Band gap, effective electron mass, mean nearest-neighbour distance and effective hole mass of selected crystals of space group Cm

The band gap, effective electron mass, mean nearest-neighbour distance and effective hole mass of 7 crystals of space group Cm were determined by optB88-vdW calculations in CP2K and are presented below.

```
crystal,band gap (eV),electron mass (mₑ),mean nearest-neighbour distance (Å),hole mass (mₑ)
Zn2Cd2SeS3,0.9,0.113,2.4486,0.32
Si7Ge4Sn3,0.3,0.140,2.4559,0.09
Zn3CdSeS3,1.3,0.127,2.4076,0.33
AlIn2AsP2,0.6,0.058,2.4704,0.13
ZnCd3SeS3,0.8,0.101,2.4906,0.28
Si4SnC5,1.2,0.293,1.9126,0.63
Al5Ga2As6P,1.3,0.093,2.4547,0.22
```

With some exceptions, the crystals with a larger effective hole mass show a smaller mean nearest-neighbour distance. A counterexample is given by ZnCd3SeS3 and Si7Ge4Sn3. With an effective hole mass of 0.28 mₑ, ZnCd3SeS3 exceeds Si7Ge4Sn3 (0.09 mₑ) in this respect, but its mean nearest-neighbour distance, 2.4906 Å, is larger than the 2.4559 Å found for Si7Ge4Sn3. Among the crystals considered, Si4SnC5 has the largest effective hole mass (0.63 mₑ), while Si7Ge4Sn3 has the smallest (0.09 mₑ).